Calculations with PET-OMAD-S in UPET supplied the lattice parameter a, longitudinal speed of sound, transverse speed of sound and shear modulus shown here for 7 crystals of the Cu3Au type that contain yttrium.

| crystal | a (Å) | longitudinal speed of sound (km/s) | transverse speed of sound (km/s) | shear modulus (GPa) |
|---|---|---|---|---|
| La3Y | 5.10 | 2.363 | 1.0 | 6 |
| YPb3 | 4.81 | 2.475 | 0.9 | 9 |
| YSn3 | 4.65 | 3.134 | 1.1 | 9 |
| LaY3 | 5.04 | 3.139 | 1.7 | 15 |
| YIn3 | 4.56 | 3.624 | 2.0 | 30 |
| YPd3 | 4.06 | 4.579 | 2.4 | 57 |
| YPt3 | 4.06 | 4.102 | 2.2 | 78 |

Lattice parameter a and longitudinal speed of sound tend to move in opposite directions here: where the lattice parameter a is larger, the longitudinal speed of sound is usually lower. For LaY3 (lattice parameter a 5.04 Å, longitudinal speed of sound 3.139 km/s) and YPb3 (lattice parameter a 4.81 Å, longitudinal speed of sound 2.475 km/s), the tendency fails: the larger lattice parameter a belongs to LaY3, yet its longitudinal speed of sound is higher.